## Band gap, density and mean nearest-neighbour distance in crystals with the rock-salt structure, calculated values

For 9 crystals with the rock-salt structure, the table gives the band gap, density and mean nearest-neighbour distance as calculated with HISS using the unnamed code.

| crystal | band gap (eV) | density (g/cm³) | mean nearest-neighbour distance (Å) |
|---|---|---|---|
| TaC | 0.0 | 14.7 | 2.217 |
| HgS | 0.0 | 9.4 | 2.743 |
| CdO | 1.9 | 8.3 | 2.340 |
| GaN | 2.7 | 7.6 | 2.089 |
| PbS | 1.0 | 7.5 | 2.975 |
| ZrN | 0.0 | 7.4 | 2.277 |
| VC | 0.0 | 6.1 | 2.043 |
| GaP | 0.0 | 5.1 | 2.543 |
| ZnS | 1.1 | 5.0 | 2.529 |

Across these crystals, the density gives no clear guide to the mean nearest-neighbour distance. At 2.975 Å, the mean nearest-neighbour distance of PbS is the largest in the table. That of VC, at 2.043 Å, is the smallest.